## Crystals of three elements compared by densities of states near the Fermi level

We calculated the densities of states near the Fermi level of 11 crystals of three elements with r2SCAN+rVV10, running the calculations in VASP. The table gathers the results. Before these calculations, the crystal structures had been relaxed with a different method, PBE. The mean atomic mass was not calculated in the usual sense. You can get it from the formula alone.

```json
[
  {"crystal": "ZrNbO4", "structure": "P-4m2", "mean atomic mass (u)": 41.4, "DOS within 0.2 eV of the Fermi level (states/eV per atom)": 0.64},
  {"crystal": "TaNbN", "structure": "P4/nmm", "mean atomic mass (u)": 96.0, "DOS within 0.2 eV of the Fermi level (states/eV per atom)": 0.55},
  {"crystal": "MnFeO2", "structure": "I4_1/amd", "mean atomic mass (u)": 35.7, "DOS within 0.2 eV of the Fermi level (states/eV per atom)": 0.48},
  {"crystal": "TaVN", "structure": "P4/nmm", "mean atomic mass (u)": 82.0, "DOS within 0.2 eV of the Fermi level (states/eV per atom)": 0.45},
  {"crystal": "ScHfRu2", "structure": "P4/mmm", "mean atomic mass (u)": 106.4, "DOS within 0.2 eV of the Fermi level (states/eV per atom)": 0.42},
  {"crystal": "ZrTi4N5", "structure": "Immm", "mean atomic mass (u)": 35.3, "DOS within 0.2 eV of the Fermi level (states/eV per atom)": 0.41},
  {"crystal": "ZrTiGe2", "structure": "Cmmm", "mean atomic mass (u)": 71.1, "DOS within 0.2 eV of the Fermi level (states/eV per atom)": 0.40},
  {"crystal": "CrMoB4", "structure": "Immm", "mean atomic mass (u)": 31.9, "DOS within 0.2 eV of the Fermi level (states/eV per atom)": 0.38},
  {"crystal": "CoPtSi2", "structure": "P2_1", "mean atomic mass (u)": 77.5, "DOS within 0.2 eV of the Fermi level (states/eV per atom)": 0.38},
  {"crystal": "SiGe2Pb", "structure": "R3m", "mean atomic mass (u)": 95.1, "DOS within 0.2 eV of the Fermi level (states/eV per atom)": 0.13},
  {"crystal": "Si3Ge5Pb2", "structure": "R3m", "mean atomic mass (u)": 86.2, "DOS within 0.2 eV of the Fermi level (states/eV per atom)": 0.12}
]
```

For mean atomic mass and density of states near the Fermi level, this table shows no clear relation. Splitting the table helps here. Crystals that contain silicon, 3 in all, average 0.21 states/eV per atom in density of states near the Fermi level, and the rest average 0.47 states/eV per atom. TaNbN and SiGe2Pb have nearly the same mean atomic mass, 96.0 u and 95.1 u, but clearly different density of states near the Fermi level: 0.55 states/eV per atom against 0.13 states/eV per atom.